This table covers 13 films that contain germanium. For each, the work function, density of states near the Fermi level, mean nearest-neighbour distance and surface energy were computed with PBEsol. VASP 6.6.1 was used.

| crystal | crystal structure | film | work function (eV) | DOS within 0.2 eV of the Fermi level (states/eV per atom) | mean nearest-neighbour distance (Å) | surface energy (J/m²) |
|---|---|---|---|---|---|---|
| CoNiSiGe(010) | P2_1/m | 4.9 Å | 4.75 | 0.641 | 2.25 | 2.02 |
| NbGe2(0001) | P6_222 | 11.3 Å | 4.26 | 0.772 | 2.62 | 2.02 |
| NiPdGe2(010) | Pmc2_1 | 18.0 Å | 4.37 | 0.406 | 2.39 | 1.67 |
| NiPtSiGe(110) | Pmm2 | 9.5 Å | 4.88 | 0.234 | 2.36 | 0.77 |
| Ni2Ge(11-20) | P6_3/mmc | 7.9 Å | 4.99 | 0.674 | 2.35 | 1.52 |
| Ni2SiGe(010) | P2_1/m | 6.8 Å | 4.77 | 0.431 | 2.27 | 1.91 |
| Si2GeC(11-20) | R3m | 8.8 Å | 4.72 | 0.275 | 2.00 | 1.17 |
| Ta2Si3Ge(010) | Amm2 | 9.3 Å | 4.21 | 0.634 | 2.64 | 2.29 |
| LiGe(001) | I4_1/amd | 17.1 Å | 3.35 | 0.209 | 2.68 | 0.51 |
| Pd2SiGe(100) | Pmn2_1 | 5.2 Å | 4.61 | 0.379 | 2.41 | 1.38 |
| PdPtSiGe(010) | Pmc2_1 | 12.2 Å | 4.36 | 0.387 | 2.44 | 1.74 |
| Re2SiGe(100) | P2_1 | 14.5 Å | 4.59 | 0.667 | 2.45 | 2.16 |
| Pd5PtGe3(010) | Amm2 | 17.3 Å | 4.77 | 0.266 | 2.49 | 1.53 |

When the crystals are compared, a larger mean nearest-neighbour distance is usually matched by a smaller work function. Against this tendency, the work function of NiPtSiGe(110) (4.88 eV) is larger than that of Si2GeC(11-20) (4.72 eV), although NiPtSiGe(110) has a larger mean nearest-neighbour distance (2.36 Å against 2.00 Å). The crystals that contain nickel number 5. A mean work function of 4.75 eV is found for them, against 4.36 eV for the rest. At the top of the range in work function stands Ni2Ge(11-20), with 4.99 eV. At the bottom stands LiGe(001), with 3.35 eV.